# Calculated density and volume per atom of elemental crystals

Given: the density and volume per atom of 13 elemental crystals, as calculated with PBE+D4 in VASP 6.6.1.

| crystal | structure | density (g/cm³) | volume per atom (Å³) |
|---|---|---|---|
| Sr | I4_1/amd | 2.7 | 53.0 |
| Ca | bcc | 1.6 | 40.7 |
| Sn | I4_1/amd | 7.3 | 27.2 |
| Cl | Cmce | 2.2 | 27.1 |
| Sc | hcp | 3.1 | 23.9 |
| Zr | bcc | 6.8 | 22.4 |
| Au | bcc | 18.8 | 17.4 |
| Ti | hcp | 4.7 | 17.1 |
| Al | hcp | 2.8 | 16.0 |
| Pt | fcc | 21.3 | 15.2 |
| Zn | P-1 | 7.3 | 14.8 |
| Zn | hcp | 7.5 | 14.5 |
| Cu | fcc | 9.2 | 11.4 |

Of these, Pt has the highest density (21.3 g/cm³) and Ca the lowest density (1.6 g/cm³). Where the density is higher, the volume per atom tends to be smaller. Sn breaks this tendency: its density is higher than that of Al (7.3 g/cm³ against 2.8 g/cm³), yet its volume per atom is larger (27.2 Å³ against 16.0 Å³). Although Sn has more volume per atom than Al, its mean atomic mass is 118.7 u against 27.0 u. As density is mean atomic mass over volume per atom, this makes Sn the denser. Likewise, Au has a higher density than Zn (P-1), 18.8 g/cm³ compared with 7.3 g/cm³, and still its volume per atom is larger, 17.4 Å³ compared with 14.8 Å³. Compare the mean atomic masses: 197.0 u for Au, 65.4 u for Zn (P-1). The heavier atoms of Au explain why it is denser despite its larger volume per atom, because density is mean atomic mass over volume per atom.